Crystals of three elements, with calculated mean nearest-neighbour distance and shear modulus

This entry recorded the mean nearest-neighbour distance and shear modulus of 15 crystals of three elements. All values were calculated at the MACE-MPA-0 level with MACE 0.3.16.

| crystal | structure | mean nearest-neighbour distance (Å) | shear modulus (GPa) |
|---|---|---|---|
| Si4GeC5 | I-4 | 1.91 | 150 |
| Si7SnC8 | P3m1 | 1.91 | 139 |
| Ni3HgC | Pm-3m | 2.09 | 63 |
| Al3P2N | C222 | 2.10 | 43 |
| Hf2Mo3N5 | I4/mmm | 2.17 | 94 |
| Mg3B2Se6 | Pnnm | 2.17 | 21 |
| Co4NiSi10 | C2/m | 2.32 | 71 |
| Lu2SeO2 | P-3m1 | 2.36 | 67 |
| GaNi2As | Pmc2_1 | 2.37 | 47 |
| Ni4Cu5Pt | P4/mmm | 2.48 | 44 |
| Mn2FeNi | P4/mmm | 2.49 | 64 |
| MnSnSe3 | R3 | 2.67 | 16 |
| BaCuGe3 | Fmm2 | 2.74 | 24 |
| Al6SiGe | P-6m2 | 2.80 | 10 |
| Zr4Hf3In | Pmm2 | 3.13 | 39 |

A higher shear modulus mostly went together with a smaller mean nearest-neighbour distance. The tendency did not hold for Mn2FeNi and Mg3B2Se6. With a higher shear modulus (64 GPa against 21 GPa), Mn2FeNi nevertheless had the larger mean nearest-neighbour distance of the two (2.49 Å against 2.17 Å). The tendency did not hold for Lu2SeO2 and Al3P2N either. Of the two, Lu2SeO2 had the higher shear modulus (67 GPa, against 43 GPa for Al3P2N), and yet the mean nearest-neighbour distance of Lu2SeO2, 2.36 Å, was larger than the 2.10 Å of Al3P2N.